The density of states near the Fermi level and work function in this table were calculated for 9 films that contain silicon with PBEsol. The calculations were run in GPAW. The calculations start from structures that had been relaxed beforehand with PBE.

| crystal | crystal structure | film | DOS within 0.2 eV of the Fermi level (states/eV per atom) | work function (eV) |
|---|---|---|---|---|
| HfWMoSi2Ge(100) | – | 8 Å, Hf at the surface | 0.67 | 3.25 |
| Ta3Mo2Si10(0001) | – | 11 Å, Mo at the surface | 0.57 | 4.50 |
| Ni3Si2Ge(100) | – | 8 Å, Ge at the surface | 0.56 | 4.77 |
| TiSiN2(11-20) | R-3m | 4.2 Å | 0.52 | 4.06 |
| TaIrSi2(110) | Pmn2_1 | 10.0 Å | 0.47 | 4.73 |
| Ni2SiGe(001) | – | 12 Å, Ge at the surface | 0.45 | 4.52 |
| Pt2SiGe(100) | Pmn2_1 | 7.3 Å | 0.43 | 4.81 |
| PdRuSi4(11-20) | R-3m | 8.1 Å | 0.42 | 4.74 |
| WSiC2(11-20) | P6_3mc | 4.7 Å | 0.33 | 4.77 |

The density of states near the Fermi level and the work function tend to move in opposite directions: a higher density of states near the Fermi level usually comes with a smaller work function. Ni3Si2Ge(100) goes against this trend. Its density of states near the Fermi level is higher than that of Ni2SiGe(001), 0.56 states/eV per atom against 0.45 states/eV per atom. Yet its work function is larger, 4.77 eV against 4.52 eV. The density of states near the Fermi level is highest for HfWMoSi2Ge(100) and lowest for WSiC2(11-20), with values of 0.67 states/eV per atom and 0.33 states/eV per atom.